This table gives the maximum zone-centre phonon frequency without LO shift, estimated Vickers hardness, formation energy and Poisson's ratio of 9 crystals of space group Pm. All values were calculated with PBEsol using VASP 6.6.1.

```
crystal,"max. phonon at Γ, no LO shift (cm⁻¹)",estimated Vickers hardness (GPa),formation energy (eV/atom),Poisson's ratio
B4PN3,1077.5,39.5,-0.68,0.1512
Al5GaN6,779.9,17.7,-1.35,0.2552
Al3GaAs2P2,419.5,6.6,-0.45,0.2647
Al4AsP3,427.9,6.4,-0.54,0.2815
Al8As5P3,434.4,6.3,-0.48,0.2720
AlGa2In3P6,429.7,6.1,-0.32,0.2736
Al4As3P,407.1,6.0,-0.46,0.2782
GaIn3SbP3,320.2,4.5,-0.14,0.2870
AlGa2InSb4,308.2,4.1,-0.08,0.2679
```

The lowest Poisson's ratio in this set is that of B4PN3 (0.1512), and the highest is that of GaIn3SbP3 (0.2870). The Poisson's ratio and the estimated Vickers hardness mostly move in opposite directions in this table: a higher Poisson's ratio usually goes with a lower estimated Vickers hardness. The tendency does not hold for Al4AsP3 and AlGa2InSb4. The Poisson's ratio of Al4AsP3 is higher (0.2815, against 0.2679 for AlGa2InSb4). Its estimated Vickers hardness is higher (6.4 GPa, against 4.1 GPa).